Films that contain aluminium: surface energy and minimum direct gap

This table holds calculated surface energy and minimum direct gap for 8 films that contain aluminium. The method was PBE, and the program was the unnamed code.

| crystal | crystal structure | film | surface energy (J/m²) | minimum direct gap (eV) |
|---|---|---|---|---|
| Al3In3Sb2AsP3(10-10) | P31m | 18.9 Å | 0.19 | 0.6 |
| AlGaInBSb4(010) | Cm | 8.5 Å | 0.26 | 1.0 |
| Al2Ga2Sb3As(11-20) | R3m | 6.5 Å | 0.51 | 0.4 |
| AlGaIn2P4(11-20) | P3m1 | 8.1 Å | 0.54 | 1.8 |
| GaAlAs2(100) | Pmn2_1 | 12.2 Å | 0.64 | 1.0 |
| ScAl2InO6(001) | P2_1/c | 10.3 Å | 0.95 | 1.8 |
| Al2O3(10-11) | R-3c | 9.9 Å | 2.04 | 3.7 |
| AlN(11-20) | wurtzite | 7.8 Å | 2.22 | 2.7 |

A larger minimum direct gap usually goes with a higher surface energy in this table. Al3In3Sb2AsP3(10-10) goes against this. Its minimum direct gap is larger than that of Al2Ga2Sb3As(11-20) (0.6 eV against 0.4 eV). Yet its surface energy is lower (0.19 J/m² against 0.51 J/m²).